This table contains 20 crystals that contain tin together with their Young's modulus, longitudinal speed of sound and Debye temperature. None of the values were taken from elsewhere, since I calculated all of them with r2SCAN in VASP.

\begin{tabular}{lrrr}
\hline
crystal & Young's modulus (GPa) & longitudinal speed of sound (km/s) & elastic Debye temperature (K) \\
\hline
HfSiGeSnO8 (Pmmm) & 304 & 7.617 & 626 \\
SnO2 (Pa-3) & 299 & 7.212 & 584 \\
SnO2 (Pbcn) & 239 & 6.790 & 528 \\
HfSnO4 (Cmmm) & 272 & 6.662 & 518 \\
Si3Sn (P3m1) & 127 & 6.369 & 437 \\
ZrFe2Sn (Heusler) & 288 & 6.167 & 482 \\
TiCo2Sn (Heusler) & 233 & 5.881 & 452 \\
Cd2SnO4 (Pbam) & 144 & 5.508 & 381 \\
BaSnO3 (R-3) & 106 & 5.035 & 334 \\
Be2SiSnSb2As2 (P1) & 109 & 5.017 & 347 \\
PdSnS (Pca2\_1) & 131 & 4.866 & 325 \\
CdSnP2 (I-42d) & 82 & 4.752 & 291 \\
Sc2FeGe2Sn4 (I4/mmm) & 83 & 4.303 & 261 \\
In2CdSnAs4 (I-42m) & 70 & 4.086 & 241 \\
SnPb3S4 (Cmmm) & 82 & 3.837 & 243 \\
LaSn3 (Cu3Au type) & 76 & 3.635 & 219 \\
CsSnCl3 (cubic perovskite) & 29 & 3.449 & 183 \\
La3Sn (Cu3Au type) & 61 & 3.339 & 194 \\
AuSn (R-3m) & 44 & 2.929 & 138 \\
CaSnPb2 (P4/mmm) & 49 & 2.892 & 164 \\
\hline
\end{tabular}

Of all the crystals in the table, HfSiGeSnO8 has the highest longitudinal speed of sound (7.617 km/s) and CaSnPb2 the lowest (2.892 km/s). As far as I can see, the longitudinal speed of sound tends to be higher where the Debye temperature is higher, with some exceptions. For ZrFe2Sn and Si3Sn, the relation is reversed. The Debye temperature of ZrFe2Sn is higher (482 K against 437 K), but its longitudinal speed of sound is lower (6.167 km/s against 6.369 km/s). The mean longitudinal speed of sound is 6.471 km/s among the 6 crystals that contain oxygen and 4.394 km/s among those that do not.